## Results of a calculation of maximum atomic spin moment and band gap for sheets that contain chromium

Collected here are the maximum atomic spin moment and band gap of 9 sheets that contain chromium. None of the values is taken from experiment, since each was obtained in an LDA calculation with CP2K 2026.2. As a preliminary step, the crystal structures had been relaxed with rev-vdW-DF2, and these structures were then used unchanged.

```
crystal	form	max. spin moment of an atom (μB)	band gap (eV)
CrCl3	single layer	3.12	1.6
CrPS4	single layer	3.12	0.6
CrSiTe3	single layer	3.50	0.5
CrSBr	single layer	3.20	0.3
MnCrP2S6	2 layers	4.27	0.0
TiCrTe4	single layer	3.04	0.0
CrCoS2Br2	single layer	0.00	0.0
CrBiS2Br2	2 layers	3.35	0.0
CrPI	single layer	2.61	0.0
```

At the upper end of the maximum atomic spin moment values stands MnCrP2S6 with 4.27 μB, and at the lower end stands CrCoS2Br2 with 0.00 μB. Sorting the crystals by maximum atomic spin moment does not bring their band gap into any recognizable order. The 3 crystals that contain bromine have a mean maximum atomic spin moment of 2.18 μB, while the remaining crystals average 3.28 μB.